**Data set of crystals that contain iron: maximum atomic spin moment, mean nearest-neighbour distance and density**

The table below gives maximum atomic spin moment, mean nearest-neighbour distance and density for 9 crystals that contain iron, calculated with PW91 using SIESTA 5.4.2. Unlike the other columns, the mean atomic mass does not come from the calculations but from the formula of each crystal.

```
crystal,structure,max. spin moment of an atom (μB),mean nearest-neighbour distance (Å),mean atomic mass (u),density (g/cm³)
FePt,CsCl type,3.12,2.6586,125.5,14.40
MnFePt2,Pmmm,3.83,2.6939,125.2,14.43
FePd,R-3m,3.00,2.6803,81.1,9.69
Fe2TeSe,P-3m1,3.16,2.5884,79.6,7.16
FeCu,P4/mmm,2.74,2.5227,59.7,8.28
CrFeNiCu,P4mm,2.67,2.4718,57.5,8.32
FeCo,C2/m,2.72,2.4472,57.4,8.24
FeCo,CsCl type,2.87,2.4695,57.4,8.22
InFeO3,P6_3/mmc,3.89,2.0346,43.7,5.91
```

MnFePt2 has the largest mean nearest-neighbour distance in the table, at 2.6939 Å. The smallest mean nearest-neighbour distance belongs to InFeO3, at 2.0346 Å. Across the table, a higher mean atomic mass tends to go with a larger mean nearest-neighbour distance. FePt and MnFePt2 are an example where the tendency fails: the mean atomic mass of FePt is higher (125.5 u against 125.2 u), and still its mean nearest-neighbour distance, 2.6586 Å, is smaller than the 2.6939 Å found for MnFePt2.